Films with (101) faces: density of states near the Fermi level and work function

This table lists the density of states near the Fermi level and work function of 11 films with (101) faces, as calculated with HSE06 in the unnamed plane-wave code. Structures used here come from an earlier relaxation with PBEsol.

| crystal | crystal structure | film | DOS within 0.2 eV of the Fermi level (states/eV per atom) | work function (eV) |
|---|---|---|---|---|
| W2Ge3As(101) | – | 12 Å, As at the surface | 0.222 | 4.8 |
| FeBi2(101) | I4/mcm | 10.9 Å | 0.310 | 4.0 |
| WGe2(101) | – | 12 Å, Ge at the surface | 0.320 | 4.9 |
| Cr3B2(101) | P4/mbm | 7.6 Å | 0.434 | 4.2 |
| Hf13Ta2Si10(101) | – | 8 Å, Ta at the surface | 0.457 | 4.0 |
| Ta2Nb3Rh5(101) | – | 11 Å, Ta at the surface | 0.467 | 4.5 |
| Zr2Hf13Si10(101) | – | 8 Å, Zr at the surface | 0.543 | 3.6 |
| Ti3Pd2Bi(101) | – | 12 Å, Bi at the surface | 0.547 | 4.4 |
| Ti2Pd(101) | – | 12 Å, Ti at the surface | 0.633 | 3.2 |
| HfTi3Pd2(101) | – | 12 Å, Hf at the surface | 0.636 | 3.2 |
| YScSb(101) | – | 7 Å, Y at the surface | 1.011 | 3.1 |

The highest density of states near the Fermi level in the table belongs to YScSb(101) (1.011 states/eV per atom), the lowest to W2Ge3As(101) (0.222 states/eV per atom). Crystals with a larger work function mostly have a lower density of states near the Fermi level. Ta2Nb3Rh5(101) and FeBi2(101) go against this tendency. The work function of Ta2Nb3Rh5(101) is larger (4.5 eV against 4.0 eV), but its density of states near the Fermi level is higher (0.467 states/eV per atom against 0.310 states/eV per atom).